The table below lists work function and density of states near the Fermi level for 10 films with (100) faces, all calculated with PW91 in SIESTA 5.4.2. The geometries used here come from an earlier relaxation with PBE.

```
crystal           crystal structure    film  work function (eV)  DOS within 0.2 eV of the Fermi level (states/eV per atom)
TiVO4(100)                     Cmmm  13.0 Å                 5.7                                                      0.259
CuAgAu2Sn2(100)                Immm   8.1 Å                 4.2                                                      0.314
Zr4TiC5(100)                   C2/m  14.2 Å                 2.9                                                      0.351
ZrPtSi2(100)                 Pmn2_1   8.2 Å                 4.0                                                      0.370
TiSi(100)                      Pnma  16.3 Å                 2.7                                                      0.496
Sc2Ni2Sn(100)                P4/mbm  10.7 Å                 2.7                                                      0.580
TiNbSi2(100)                   Immm   5.4 Å                 3.8                                                      0.910
La2AlGa3Ni2(100)               Cmmm  10.6 Å                 3.5                                                      0.955
TiIrSi2(100)                 Pmn2_1   3.9 Å                 4.6                                                      0.962
Co3Ag(100)                   I4/mmm   7.4 Å                 4.2                                                      1.167
```

Across these crystals, densities of states near the Fermi level and work functions vary without evident connection.